Calculations with MACE-MPA-0 in MACE have now been completed for 15 crystals of space group Cm, and the table presents the resulting minimum optical phonon frequency and bulk modulus.

| crystal | min. optical phonon at Γ (cm⁻¹) | bulk modulus (GPa) |
|---|---|---|
| NbSn3Se2S6 | 43.4 | 33.9 |
| ScBSb2 | 40.9 | 42.4 |
| AlIn2TlSbAs3 | 30.1 | 47.9 |
| Al2Ga3Sb3As2 | 49.2 | 53.2 |
| Al2GaIn2As5 | 51.6 | 63.0 |
| Al4SbAs3 | 70.8 | 71.3 |
| Ga5As3P2 | 73.5 | 72.6 |
| Ga5InAs2N4 | 60.0 | 77.5 |
| Ge13C3 | 69.7 | 89.1 |
| Al4As2PN | 84.0 | 89.2 |
| MgZnGe2O6 | 92.0 | 112.2 |
| Co3Ni3As4P2 | 78.2 | 147.6 |
| NbWSi3Ge | 138.0 | 207.5 |
| Zr3Ti3MoN7 | 72.6 | 249.8 |
| W2MoSi5Ge | 134.5 | 267.6 |

Among all entries, the minimum optical phonon frequency is highest for NbWSi3Ge, with 138.0 cm⁻¹, and lowest for AlIn2TlSbAs3, with 30.1 cm⁻¹. On the whole, bulk modulus and minimum optical phonon frequency move in the same direction across the table, although individual crystals depart from this. Zr3Ti3MoN7 and Al4As2PN form an exception: the higher bulk modulus belongs to Zr3Ti3MoN7 (249.8 GPa, compared with 89.2 GPa), whereas its minimum optical phonon frequency (72.6 cm⁻¹) is lower than that of Al4As2PN (84.0 cm⁻¹). The 4 crystals that contain germanium have a mean minimum optical phonon frequency of 108.5 cm⁻¹, compared with 59.5 cm⁻¹ for the others.

Calculations of this type do not indicate whether each of these crystals can be synthesised. Some are known only on paper.